# Computed volume per atom, density and band gap of selected crystals with the zinc-blende structure

The table below lists the volume per atom, density and band gap of 9 crystals with the zinc-blende structure, calculated with PW91 in VASP. The mean atomic mass follows from the formula, so it is not a calculated result.

```
crystal  volume per atom (Å³)  density (g/cm³)  band gap (eV)  mean atomic mass (u)
ZrN                     15.36              5.7            0.0                    53
GaSb                    30.01              5.3            0.0                    96
WP                      20.02              8.9            0.0                   107
SnC                     16.61              6.5            0.6                    65
ZnTe                    29.49              5.4            1.1                    96
GaN                     11.76              5.9            1.6                    42
GaP                     20.84              4.0            1.6                    50
AlN                     10.65              3.2            3.3                    20
BN                       5.95              3.5            4.5                    12
```

Moving one element down its group gives the series BN 4.5 eV, AlN 3.3 eV, GaN 1.6 eV, and along it the band gap drops with each step. Where the mean atomic mass is higher, the band gap is mostly smaller. ZnTe goes against this trend. Its mean atomic mass is higher than that of ZrN, 96 u against 53 u. Yet its band gap is larger, 1.1 eV against 0.0 eV. Among the 4 crystals that contain nitrogen, the band gap averages 2.4 eV, while the others average 0.7 eV.